**Computed density and mean nearest-neighbour distance for a set of crystals that contain chlorine**

For 13 crystals that contain chlorine, we report the density and mean nearest-neighbour distance as obtained from calculations with PET-OMat-S, run in UPET. The column with the mean atomic mass is taken from the formula of each crystal rather than from the calculations. The calculations say nothing about whether each of these crystals can be made, and a number of them exist only on paper.

| crystal | structure | density (g/cm³) | mean atomic mass (u) | mean nearest-neighbour distance (Å) |
|---|---|---|---|---|
| Cs2SnI5Cl | I4mm | 4.116 | 117 | 3.102 |
| RbTl5BrCl5 | Pmmm | 5.253 | 114 | 3.264 |
| In2GeI3Cl3 | R3m | 3.888 | 88 | 2.683 |
| CsRbPb2Cl6 | P4/mmm | 3.748 | 85 | 3.090 |
| Sr2Zr2Sb3Cl3 | Amm2 | 4.427 | 83 | 2.857 |
| RbPbCl3 | cubic perovskite | 3.559 | 80 | 3.092 |
| CsRbIn2Cl6 | F-43m | 3.187 | 66 | 2.881 |
| Cs3KLi2La2Cl12 | P-4m2 | 3.048 | 58 | 2.869 |
| CdHSCl | P6_3mc | 3.325 | 45 | 2.040 |
| K2NaSbCl6 | Fm-3m | 2.310 | 44 | 2.891 |
| VCl | rock salt | 3.905 | 43 | 2.638 |
| Na4AgCl5 | Immm | 2.739 | 38 | 2.826 |
| Na4Cl3F | Pm-3m | 2.143 | 27 | 2.761 |

Across the table, crystals with a higher mean atomic mass tend to have a higher density as well, although the trend is not strict. One departure from this trend is CsRbIn2Cl6: its mean atomic mass of 66 u is higher than that of VCl (43 u), yet its density, 3.187 g/cm³, is lower than the 3.905 g/cm³ of VCl. The lower density of CsRbIn2Cl6 despite its heavier atoms comes down to the space they occupy. Each atom of CsRbIn2Cl6 has 34.42 Å³ of volume, compared with 18.37 Å³ for VCl, and because density is mean atomic mass over volume per atom, the extra room outweighs the extra mass. The same kind of departure appears when In2GeI3Cl3 is compared with Sr2Zr2Sb3Cl3. The mean atomic mass of In2GeI3Cl3 is higher, at 88 u versus 83 u, while its density is lower, at 3.888 g/cm³ versus 4.427 g/cm³. Although the atoms of In2GeI3Cl3 are heavier on average than those of Sr2Zr2Sb3Cl3, In2GeI3Cl3 has the lower density. Density is the mean atomic mass divided by the volume per atom, and the volume per atom of In2GeI3Cl3, 37.46 Å³, is larger than the 31.11 Å³ of Sr2Zr2Sb3Cl3, which is enough to explain the result. Taken together, the 3 crystals in the table that contain sodium reach a mean density of 2.397 g/cm³, while the others average 3.846 g/cm³. Among the crystals listed, the highest density belongs to RbTl5BrCl5 (5.253 g/cm³) and the lowest density to Na4Cl3F (2.143 g/cm³).